### Films with (001) faces: surface energy and mean nearest-neighbour distance

We run UPET 0.3.1 with PET-OMat-S on 13 films with (001) faces and report their calculated surface energy and mean nearest-neighbour distance in the table.

| crystal | crystal structure | film | surface energy (J/m²) | mean nearest-neighbour distance (Å) |
|---|---|---|---|---|
| NaClO4(001) | Cmcm | 7.1 Å | 0.12 | 1.61 |
| ZrHfO4(001) | P-42_1m | 12.9 Å | 1.60 | 2.01 |
| ZrO2(001) | P2_1/c | 10.4 Å | 1.23 | 2.01 |
| Zr4HfN5(001) | I4/m | 9.1 Å | 1.16 | 2.21 |
| ZrTa2C3(001) | Immm | 19.3 Å | 3.40 | 2.23 |
| Cr3S4(001) | C2/m | 16.2 Å | 1.25 | 2.31 |
| MnFe2Co2(001) | C2/m | 8.9 Å | 2.74 | 2.42 |
| W2MoSi6(001) | Immm | 4.8 Å | 2.56 | 2.56 |
| WMo(001) | Imma | 4.5 Å | 2.83 | 2.57 |
| Ni3Sn4(001) | C2/m | 5.1 Å | 0.80 | 2.58 |
| CaSi(001) | Cmcm | 3.9 Å | 0.81 | 2.67 |
| ScSe(001) | rock salt | 5.4 Å | 0.23 | 2.71 |
| YP(001) | rock salt | 22.4 Å | 0.72 | 2.81 |

Of all entries, ZrTa2C3(001) has the highest surface energy, at 3.40 J/m², and NaClO4(001) has the lowest, at 0.12 J/m². Sorting by the mean nearest-neighbour distance leaves the surface energy without any clear pattern.